**Change in volume per atom, distance to the site's neighbours and substitution energy of point defects in crystals that contain molybdenum**

This table covers 11 point defects in crystals that contain molybdenum. Their change in volume per atom, distance to the site's neighbours and substitution energy were calculated in UPET at the PET-OMAD-S+D3(BJ) level.

| crystal | crystal structure | defect | change in volume (%) | mean distance to neighbours (Å) | substitution energy (eV) |
|---|---|---|---|---|---|
| CdMoTeO6 | P-42_1m | Zn-doped, cell of 36 atoms | −1.671 | 2.00 | −0.5 |
| WMoSeS3 | Pm | Br-doped, cell of 24 atoms | 0.204 | 2.55 | 0.4 |
| MoSeS | P-6m2 | Cl-doped, cell of 24 atoms | 0.323 | 2.46 | 0.8 |
| WMoS4 | R3m | V-doped, cell of 24 atoms | −0.898 | 2.32 | −0.3 |
| Mo2SeS3 | P3m1 | Cl-doped, cell of 24 atoms | 0.230 | 2.45 | 0.8 |
| W3MoS8 | Imm2 | Re-doped, cell of 24 atoms | −0.596 | 2.37 | 1.3 |
| WMoTe2Se2 | P3m1 | Br-doped, cell of 24 atoms | 0.372 | 2.56 | 0.7 |
| Mo2TeSe3 | P3m1 | Sb-doped, −1.5% biaxial strain in the (0001) plane, cell of 54 atoms | 0.245 | 2.72 | 1.4 |
| WMoSe4 | P-6m2 | S-doped, cell of 24 atoms | −0.704 | 2.39 | −0.7 |
| WMo3S8 | Pmm2 | P-doped, cell of 24 atoms | −0.189 | 2.43 | 1.5 |
| MoTeSe | P-3m1 | S-doped, cell of 24 atoms | −0.671 | 2.40 | −0.5 |

As the change in volume per atom rises, the distance to the site's neighbours mostly rises too, though not in every case. Despite a change in volume per atom of 0.323 %, larger than the 0.204 % of Br-doped WMoSeS3, Cl-doped MoSeS has a distance to the site's neighbours of 2.46 Å, which is smaller than the 2.55 Å of Br-doped WMoSeS3. Taken as a group, the 7 crystals that contain selenium have a mean change in volume per atom of 0.000 %, while the others have one of −0.839 %. The defects are neutral, and their energies are for atoms exchanged with the pure elements.